For 11 films that contain germanium, the table gives mean nearest-neighbour distance and minimum direct gap. The values come from PBEsol calculations that I run in the unnamed plane-wave code.

```
crystal             crystal structure                    film  mean nearest-neighbour distance (Å)  minimum direct gap (eV)
ThGeO4(110)                  I4_1/amd                  12.8 Å                                 1.86                    3.465
Cu2GeSe2S(100)                 Cmc2_1                   5.8 Å                                 2.27                    0.950
ZnGeO3(10-11)                     R-3                  16.5 Å                                 1.86                    1.711
Hg5Ge3Sn2S5(11-20)                  –  9 Å, Sn at the surface                                 2.53                    0.958
CdGeAs2(110)                    I-42d                   4.2 Å                                 2.42                    0.990
SiGeO4(010)                      Cmmm                  12.3 Å                                 1.80                    2.383
Si3Ge2SnC2(11-20)                P3m1                   3.6 Å                                 2.02                    0.962
ZrGe2O6(10-11)                      –  12 Å, O at the surface                                 1.88                    3.258
GeSn4Te2S3(010)                   R3m                   4.2 Å                                 2.65                    1.157
Ge4Sn2Te3Se3(010)                  Cm                  12.5 Å                                 2.69                    0.564
Ag2GeTeS2(010)                   Imm2                  11.9 Å                                 2.36                    0.164
```

Of all the crystals here, Ge4Sn2Te3Se3(010) comes out with the largest mean nearest-neighbour distance (2.69 Å), while SiGeO4(010) has the smallest (1.80 Å). Crystals with a larger mean nearest-neighbour distance mostly have a smaller minimum direct gap, though not without exception. Against this tendency, GeSn4Te2S3(010) has a larger mean nearest-neighbour distance than Cu2GeSe2S(100) (2.65 Å against 2.27 Å) and yet a larger minimum direct gap (1.157 eV against 0.950 eV). I find the same kind of exception when I compare Hg5Ge3Sn2S5(11-20) with Ag2GeTeS2(010). With 2.53 Å against 2.36 Å, Hg5Ge3Sn2S5(11-20) has the larger mean nearest-neighbour distance, and still its minimum direct gap is larger: 0.958 eV, where Ag2GeTeS2(010) gives 0.164 eV. ZnGeO3(10-11) has a minimum direct gap of 1.711 eV and ZrGe2O6(10-11) one of 3.258 eV, although their mean nearest-neighbour distance is almost the same (1.86 Å and 1.88 Å).